Computed formation energy and maximum zone-centre phonon frequency without LO shift for crystals of space group R-3m

The table lists formation energy and maximum zone-centre phonon frequency without LO shift for 8 crystals of space group R-3m, all calculated with r2SCAN in VASP.

| crystal | formation energy (eV/atom) | max. phonon at Γ, no LO shift (cm⁻¹) |
|---|---|---|
| GaSbN2 | 0.5312 | 470.08 |
| SiSn | 0.2551 | 451.31 |
| SrAs2C | 0.0407 | 1151.65 |
| GaSb | -0.1489 | 245.95 |
| InSbTe2 | -0.2031 | 123.76 |
| KN3 | -0.2131 | 2225.64 |
| Sr2NCl | -1.6962 | 394.09 |
| CaHgO2 | -1.9178 | 665.28 |

GaSbN2 shows the highest formation energy here (0.5312 eV/atom), CaHgO2 the lowest (-1.9178 eV/atom). Comparing the formation energy with the maximum zone-centre phonon frequency without LO shift row by row gives no clear pattern. On average, the formation energy is 0.0597 eV/atom for the 3 crystals that contain antimony and -0.7063 eV/atom for the others.